**Table of crystals of space group Pnma with their computed minimum direct gaps**

What you see in the table are the minimum direct gaps of 6 crystals of space group Pnma, calculated with TPSS using VASP. Before any of this, the structures had already been relaxed with PBEsol. We didn't compute the mean atomic mass. It is set by the formula of each crystal.

| crystal | mean atomic mass (u) | minimum direct gap (eV) |
|---|---|---|
| LiTaO3 | 47.2 | 2.76 |
| TiO2 | 26.6 | 3.45 |
| LaLuO3 | 72.4 | 4.49 |
| Mg2SiO4 | 20.1 | 4.94 |
| SiO2 | 20.0 | 6.04 |
| AlHO2 | 15.0 | 6.17 |

As a rough pattern, crystals with a larger minimum direct gap tend to have a lower mean atomic mass, though not every pair follows it. One pair that breaks the pattern is LaLuO3 and LiTaO3. The minimum direct gap of LaLuO3 is 4.49 eV and that of LiTaO3 is 2.76 eV, yet the mean atomic mass of LaLuO3, 72.4 u, is higher than the 47.2 u of LiTaO3. Of all the crystals here, AlHO2 has the largest minimum direct gap, at 6.17 eV, and LiTaO3 has the smallest, at 2.76 eV.